The table lists the distance to the site's neighbours and change in volume per atom of 13 point defects in crystals that contain indium. All values were calculated with PBEsol in GPAW 26.7.0.

```
crystal     crystal structure                                            defect  mean distance to neighbours (Å)  change in volume (%)
InSb                    I-4m2   25% Pb, +1.5% biaxial strain in the (001) plane                             2.97                  3.72
GaInAs2                 P-4m2                                            25% Sn                             2.66                  1.88
GaIn4As5                  R3m                        Te-doped, cell of 40 atoms                             2.80                  1.82
In2CdSe4                 Aem2                                            25% Sn                             2.69                  1.68
AlInAsP                    Pm                        Pb-doped, cell of 24 atoms                             2.70                  1.60
In4SbAs3                P-42m   8.33% Se, +3% biaxial strain in the (001) plane                             2.78                  0.57
InCuSe2                  P3m1  11.1% Cd, +1% biaxial strain in the (0001) plane                             2.65                  0.09
Li2Ga2InAs               P3m1                        Ge-doped, cell of 36 atoms                             2.74                  0.07
InAgSe2                 I-42d                                            25% Zn                             2.48                 -0.09
In2CS                    P3m1  5.56% Ti, +1% biaxial strain in the (0001) plane                             2.08                 -0.42
Ga3In2As5                  Cm                                            25% Ge                             2.51                 -0.54
InAs              zinc blende                        Zn-doped, cell of 32 atoms                             2.46                 -1.64
GaIn7Sb8                P-4m2                                          12.5% Ge                             2.61                 -2.58
```

The distance to the site's neighbours ranges from 2.08 Å for In2CS with 5.56% Ti to 2.97 Å for InSb with 25% Pb. As a rule, the change in volume per atom is larger where the distance to the site's neighbours is larger. The rule is not strict. Not every pair fits. For In4SbAs3 with 8.33% Se the distance to the site's neighbours is 2.78 Å and the change in volume per atom is 0.57 %. For GaInAs2 with 25% Sn they are 2.66 Å and 1.88 %. The change in volume per atom of In4SbAs3 with 8.33% Se is smaller, although its distance to the site's neighbours is larger. The tendency also fails for GaIn7Sb8 with 12.5% Ge compared with In2CS with 5.56% Ti. GaIn7Sb8 with 12.5% Ge has the larger distance to the site's neighbours (2.61 Å against 2.08 Å). Its change in volume per atom is nevertheless smaller (-2.58 % against -0.42 %). The mean distance to the site's neighbours is 2.79 Å for the 3 crystals that contain antimony, and 2.58 Å for the rest.